**Crystals that contain magnesium and their calculated minimum direct gap and effective electron mass**

Calculations with optB88-vdW in VASP give the minimum direct gap and effective electron mass listed below for 7 crystals that contain magnesium. The crystal structures had been relaxed with PBE before these calculations. Unlike the other columns, the mean atomic mass is not calculated but taken from the formula. It should be borne in mind that such calculations do not establish whether every one of these crystals can be made. Some are known only on paper.

```
crystal            mean atomic mass (u)  minimum direct gap (eV)  electron mass (mₑ)
MgGeO3 (C2/m)                        29                      2.8               0.348
MgZn2Cd2Te5 (R3m)                   102                      0.7               0.069
SrMg2CdH8 (P-3m1)                    21                      2.5               0.382
SrMg2SnH8 (P-3m1)                    22                      1.9               0.375
MgSiO3 (C2/m)                        20                      4.8               0.432
MgZn2Cd2S5 (R3m)                     54                      1.3               0.156
SrCaMg2H8 (P-3m1)                    15                      2.5               0.670
```

Among these crystals, the effective electron mass of SrCaMg2H8 is the largest, at 0.670 mₑ. That of MgZn2Cd2Te5 is the smallest, at 0.069 mₑ. Sorted by mean atomic mass, the crystals stand in exactly the reverse order of that by effective electron mass, without exception.